For 15 crystals that contain tellurium I have put together the minimum direct gaps below. None of these numbers are measured. They come from PBE+D3(BJ) calculations run in VASP. Before these calculations, the structures were relaxed with PBEsol, which is a different method from the one used for the values here. I should add that the mean atomic mass was not calculated in the runs. You get it from the formula alone. One caution: a calculation of this kind does not show that a crystal can be made. Some of the ones here exist only on paper.

<table>
<tr><th>crystal</th><th>mean atomic mass (u)</th><th>minimum direct gap (eV)</th></tr>
<tr><td>KNaLi2Te2 (Pmma)</td><td>55.19</td><td>2.06</td></tr>
<tr><td>Mg2Zn3Te5 (R3m)</td><td>88.28</td><td>1.45</td></tr>
<tr><td>ZnTe (wurtzite)</td><td>96.49</td><td>1.37</td></tr>
<tr><td>ZnTe (zinc blende)</td><td>96.49</td><td>1.34</td></tr>
<tr><td>Mg5TeS4 (R3m)</td><td>37.74</td><td>1.22</td></tr>
<tr><td>MgCd3Te4 (Cm)</td><td>108.99</td><td>1.16</td></tr>
<tr><td>ZnCdTe2 (I-42d)</td><td>108.25</td><td>1.03</td></tr>
<tr><td>ZnIn2Te4 (I-4)</td><td>115.06</td><td>0.94</td></tr>
<tr><td>Be2Cd3TeS4 (I-4m2)</td><td>61.11</td><td>0.87</td></tr>
<tr><td>MgCd2HgTe4 (Cm)</td><td>120.01</td><td>0.75</td></tr>
<tr><td>ZnCdTeSe (Pmm2)</td><td>96.09</td><td>0.67</td></tr>
<tr><td>CdHg2Te3 (C2)</td><td>149.40</td><td>0.63</td></tr>
<tr><td>Cd3Te2Se (I-4m2)</td><td>111.90</td><td>0.62</td></tr>
<tr><td>MgZn3TeS3 (P3m1)</td><td>55.53</td><td>0.41</td></tr>
<tr><td>Zn5TeS4 (R3m)</td><td>58.27</td><td>0.22</td></tr>
</table>

The minimum direct gap is largest for KNaLi2Te2 (2.06 eV) and smallest for Zn5TeS4 (0.22 eV). There is no clear pattern linking the mean atomic mass to the minimum direct gap in these data. Among the 4 crystals that contain sulfur, the minimum direct gap averages 0.68 eV, while the other crystals average 1.09 eV. The mean atomic mass is almost identical for KNaLi2Te2 and MgZn3TeS3, at 55.19 u and 55.53 u. Their minimum direct gap is not: 2.06 eV for KNaLi2Te2 and 0.41 eV for MgZn3TeS3.